Here are 8 crystals with the zinc-blende structure. We calculated their volume per atom and density with BLYP+D3(BJ), using VASP 6.6.1. One column doesn't come from the calculations: the mean atomic mass. You get that from the formula.

| crystal | volume per atom (Å³) | density (g/cm³) | mean atomic mass (u) |
|---|---|---|---|
| GaAs | 23.02 | 5.22 | 72.32 |
| HgSe | 30.08 | 7.72 | 139.78 |
| HgS | 26.60 | 7.26 | 116.33 |
| InP | 25.81 | 4.69 | 72.90 |
| CdS | 25.40 | 4.72 | 72.23 |
| MgS | 21.75 | 2.15 | 28.18 |
| HgTe | 35.64 | 7.65 | 164.09 |
| GaP | 20.29 | 4.12 | 50.35 |

Now compare the mean atomic mass with the volume per atom. A higher mean atomic mass mostly comes with a larger volume per atom. Here's an exception. The mean atomic mass of GaAs, 72.32 u, is higher than the 72.23 u of CdS. Even so, the volume per atom of GaAs is smaller: 23.02 Å³, where CdS has 25.40 Å³. The volume per atom runs from 20.29 Å³ for GaP up to 35.64 Å³ for HgTe. Follow one element down its group: HgS 26.60 Å³, HgSe 30.08 Å³, HgTe 35.64 Å³. The volume per atom increases at every step.